### Survey of density and formation energy across crystals that contain carbon

Calculations with PBEsol in GPAW provided the density and formation energy of 11 crystals that contain carbon, which are presented in the following table. The mean atomic mass requires no calculation of the kind reported here, since it is fixed by the chemical formula.

```json
[
  {"crystal": "Lu6AlGaC2", "structure": "P4/mmm", "density (g/cm³)": 9.5, "formation energy (eV/atom)": -0.5100, "mean atomic mass (u)": 117.1},
  {"crystal": "TiTa2C3", "structure": "P-3m1", "density (g/cm³)": 11.6, "formation energy (eV/atom)": -0.7865, "mean atomic mass (u)": 74.3},
  {"crystal": "NbInC2", "structure": "P6_3mc", "density (g/cm³)": 6.4, "formation energy (eV/atom)": 0.5302, "mean atomic mass (u)": 57.9},
  {"crystal": "TiMoC", "structure": "I-4m2", "density (g/cm³)": 6.8, "formation energy (eV/atom)": -0.4422, "mean atomic mass (u)": 51.9},
  {"crystal": "Hf3Nb3Al6C10", "structure": "P-3m1", "density (g/cm³)": 7.2, "formation energy (eV/atom)": -0.4625, "mean atomic mass (u)": 49.8},
  {"crystal": "Si12Ge3C", "structure": "I-4m2", "density (g/cm³)": 3.1, "formation energy (eV/atom)": 0.1349, "mean atomic mass (u)": 35.4},
  {"crystal": "TiCr3Al2C2", "structure": "P3m1", "density (g/cm³)": 5.1, "formation energy (eV/atom)": -0.3548, "mean atomic mass (u)": 35.2},
  {"crystal": "Si5GeSnC5", "structure": "Pm", "density (g/cm³)": 4.4, "formation energy (eV/atom)": 0.2464, "mean atomic mass (u)": 32.7},
  {"crystal": "Si3SnC4", "structure": "P3m1", "density (g/cm³)": 4.5, "formation energy (eV/atom)": 0.1240, "mean atomic mass (u)": 31.4},
  {"crystal": "Si14GeC", "structure": "P-42m", "density (g/cm³)": 2.6, "formation energy (eV/atom)": 0.0797, "mean atomic mass (u)": 29.9},
  {"crystal": "Li6CS", "structure": "P-6m2", "density (g/cm³)": 1.5, "formation energy (eV/atom)": -0.2636, "mean atomic mass (u)": 10.7}
]
```

NbInC2 shows the highest formation energy in the set, 0.5302 eV/atom, while the lowest formation energy, -0.7865 eV/atom, is found for TiTa2C3. Crystals with a higher formation energy tend to have a lower density, although the trend is not without exceptions. NbInC2 and Li6CS go against this tendency. NbInC2 has the higher formation energy of the two (0.5302 eV/atom against -0.2636 eV/atom). Yet its density is higher: 6.4 g/cm³ against 1.5 g/cm³.